For 7 crystals of two elements, the table reports density and volume per atom as obtained from calculations with r4SCAN. These calculations were carried out in GPAW. The column of mean atomic masses is derived from the formulas, not from the calculations.

```
crystal    structure  density (g/cm³)  volume per atom (Å³)  mean atomic mass (u)
BP       zinc blende            2.970                  11.7                  20.9
MgO2            Pa-3            3.322                   9.4                  18.8
ZnO         wurtzite            5.765                  11.7                  40.7
ZnS         wurtzite            4.183                  19.3                  48.7
GaN         wurtzite            5.972                  11.6                  41.9
CdSe        wurtzite            5.571                  28.5                  95.7
SiC         wurtzite            3.204                  10.4                  20.0
```

Crystals with a larger volume per atom tend to have a higher mean atomic mass. One exception concerns BP and GaN. Of the two, BP has the larger volume per atom, at 11.7 Å³ compared with 11.6 Å³. Its mean atomic mass of 20.9 u is nevertheless lower than the 41.9 u found for GaN. The volume per atom ranges from 9.4 Å³ for MgO2 to 28.5 Å³ for CdSe.